The table holds calculated transverse speed of sound, shear modulus, longitudinal speed of sound and maximum zone-centre phonon frequency without LO shift for 16 crystals that contain hafnium. All runs used PET-OMAD-S in UPET.

```
crystal,structure,transverse speed of sound (km/s),shear modulus (GPa),longitudinal speed of sound (km/s),"max. phonon at Γ, no LO shift (cm⁻¹)"
ZrHf,R-3m,1.39,19.7,3.45,121
HfCd,P4/nmm,1.94,44.0,3.48,159
HfSe2,P2_1/c,2.15,39.0,3.64,236
HfTlIrRu,F-43m,2.27,86.1,4.36,178
HfPt3Si4,Pm,2.01,46.7,4.43,386
HfCu4S4,I-42m,2.45,35.3,4.74,422
HfSi5Ge5C,Cm,2.72,35.6,5.31,704
Hf3Ta2N5,C2/m,2.95,127.1,5.42,585
HfTaWC3,Imm2,3.08,138.1,5.74,671
ZrHf4N5,R-3m,3.47,152.6,6.04,568
Zr3Hf3WN7,I4mm,3.34,127.2,6.14,618
HfTiSi4,F222,3.80,91.0,6.36,388
ZrHfN2,P4/mmm,3.69,145.6,6.48,524
HfNbC2,I4_1/amd,3.83,155.6,6.59,610
Hf2TiC2N,P-3m1,4.03,177.4,6.62,661
HfNb5C3N3,Cm,4.04,148.6,7.22,679
```

Where the maximum zone-centre phonon frequency without LO shift is higher, the longitudinal speed of sound is usually higher too. Compare HfSi5Ge5C with ZrHfN2: HfSi5Ge5C has the higher maximum zone-centre phonon frequency without LO shift (704 cm⁻¹ versus 524 cm⁻¹), but a longitudinal speed of sound (5.31 km/s) that is lower than that of ZrHfN2 (6.48 km/s). A second exception: Hf3Ta2N5 has the higher maximum zone-centre phonon frequency without LO shift (585 cm⁻¹ against 388 cm⁻¹ for HfTiSi4), yet its longitudinal speed of sound is lower (5.42 km/s against 6.36 km/s). The maximum zone-centre phonon frequency without LO shift is highest for HfSi5Ge5C and lowest for ZrHf, at 704 cm⁻¹ and 121 cm⁻¹ respectively. With maximum zone-centre phonon frequencies without LO shift of 386 cm⁻¹ and 388 cm⁻¹, HfPt3Si4 and HfTiSi4 are almost alike. Their longitudinal speeds of sound, 4.43 km/s and 6.36 km/s, are not. The crystals that contain carbon, 5 in number, average 665 cm⁻¹ in maximum zone-centre phonon frequency without LO shift, while the rest average 380 cm⁻¹.